### Calculated surface energy, density of states near the Fermi level and work function for films with (010) faces

In this section we compare 8 films with (010) faces. With PBE in GPAW, we calculate their surface energy, density of states near the Fermi level and work function, which the table lists.

| crystal | crystal structure | film | surface energy (J/m²) | DOS within 0.2 eV of the Fermi level (states/eV per atom) | work function (eV) |
|---|---|---|---|---|---|
| Nb2WCN2(010) | Amm2 | 13.3 Å | 3.0 | 0.35 | 3.826 |
| FeCo(010) | P2_1/m | 8.0 Å | 2.3 | 0.94 | 4.821 |
| Ta2WMoSi8(010) | Cmm2 | 4.0 Å | 2.1 | 0.96 | 4.453 |
| B3PN2(010) | Cm | 4.0 Å | 2.0 | 0.12 | 5.997 |
| Zr2NiP(010) | P2_1/m | 5.5 Å | 2.0 | 1.17 | 3.499 |
| CoNiGe2(010) | Pmc2_1 | 6.0 Å | 1.8 | 0.48 | 4.348 |
| LiZrNbCu(010) | Pmm2 | 15.2 Å | 1.3 | 0.92 | 3.909 |
| HfPtGe2(010) | Pmn2_1 | 11.7 Å | 1.2 | 0.56 | 3.844 |

At 3.0 J/m², the surface energy of Nb2WCN2(010) is the highest surface energy in the table. The lowest surface energy belongs to HfPtGe2(010), with 1.2 J/m². For this set of crystals, knowing the work function tells us little about the surface energy. With a work function of 3.826 eV for Nb2WCN2(010) and 3.844 eV for HfPtGe2(010), the two crystals are almost equal in this respect, yet the surface energy is 3.0 J/m² for Nb2WCN2(010) and 1.2 J/m² for HfPtGe2(010).